Calculations with UPET at the PET-OMAD-S+D3(BJ) level have now been completed for 11 crystals of four elements, and the table gives their mean nearest-neighbour distance, density and Young's modulus.

\begin{tabular}{lrrrr}
\hline
crystal & structure & mean nearest-neighbour distance (Å) & density (g/cm³) & Young's modulus (GPa) \\
\hline
B5SbAs2P2 & I-4m2 & 2.02 & 4.877 & 255.59 \\
YSc2AlN4 & Cccm & 2.17 & 4.880 & 350.32 \\
Y2Sc3AlN6 & C2/m & 2.18 & 5.104 & 329.53 \\
SiGe3Se4S4 & P1 & 2.23 & 4.224 & 43.50 \\
LiGaSeS & P2/m & 2.51 & 4.637 & 79.82 \\
Zn3Bi2S2Cl8 & C2/m & 2.53 & 4.754 & 42.45 \\
Mg4TeSe2S & Pmm2 & 2.53 & 3.326 & 34.20 \\
Mg6P3BrCl2 & R32 & 2.55 & 2.436 & 48.31 \\
Cd3TeSeS & Pmm2 & 2.57 & 5.724 & 38.64 \\
Cd3Bi2S2Cl8 & C2/m & 2.59 & 4.972 & 34.60 \\
Cs2Pb2BrCl5 & I4/mmm & 3.02 & 4.449 & 26.18 \\
\hline
\end{tabular}

For Young's modulus, the range runs from 26.18 GPa for Cs2Pb2BrCl5 up to 350.32 GPa for YSc2AlN4. In general, the Young's modulus is lower where the mean nearest-neighbour distance is larger, with some exceptions.

Against this trend, Cd3TeSeS has a larger mean nearest-neighbour distance than Mg4TeSe2S (2.57 Å and 2.53 Å), but its Young's modulus of 38.64 GPa is higher than the 34.20 GPa of Mg4TeSe2S. The 6 crystals that contain sulfur have a mean Young's modulus of 45.53 GPa, and the others one of 201.99 GPa.